Listed: effective electron mass, minimum direct gap, mean nearest-neighbour distance and formation energy of 12 crystals that contain oxygen, computed with vdW-DF2 in SIESTA.

```
crystal              electron mass (mₑ)  minimum direct gap (eV)  mean nearest-neighbour distance (Å)  formation energy (eV/atom)
NaCNO (R3m)                       0.604                      4.4                               1.5371                      −1.234
Si2GeO6 (C2)                      0.561                      4.1                               1.6730                      −2.331
Ti2GeO6 (C2)                      1.748                      3.4                               1.8190                      −2.713
Ta2Zn2O7 (C2/m)                   1.237                      3.5                               1.9135                      −2.734
ZrTiPb2O6 (Cm)                    0.559                      2.8                               2.0737                      −2.747
Hf8O13 (R-3)                      0.474                      0.8                               2.1090                      −3.437
ZnSnO2 (P4mm)                     0.404                      2.0                               2.1351                      −1.469
BaSrHfTiO6 (Pmm2)                 0.763                      2.4                               2.1621                      −3.673
Ba3Ti2SnO9 (Pmm2)                 0.640                      1.6                               2.1654                      −3.226
BaSrZrHfO6 (Pmmm)                 0.536                      3.3                               2.2955                      −3.763
Ba3Hf2SnO9 (P4/mmm)               0.383                      1.8                               2.3085                      −3.413
Ba3Zr2SnO9 (P4/mmm)               0.396                      1.8                               2.3204                      −3.376
```

At 4.4 eV, the minimum direct gap of NaCNO is the largest in the table. The smallest is that of Hf8O13, at 0.8 eV. A tendency is seen: as the minimum direct gap rises, the mean nearest-neighbour distance mostly falls. Compare BaSrZrHfO6 (minimum direct gap 3.3 eV, mean nearest-neighbour distance 2.2955 Å) with Hf8O13 (minimum direct gap 0.8 eV, mean nearest-neighbour distance 2.1090 Å). BaSrZrHfO6 has the larger minimum direct gap, yet the larger mean nearest-neighbour distance. The 4 crystals that contain tin have a mean minimum direct gap of 1.8 eV, the others a mean of 3.1 eV.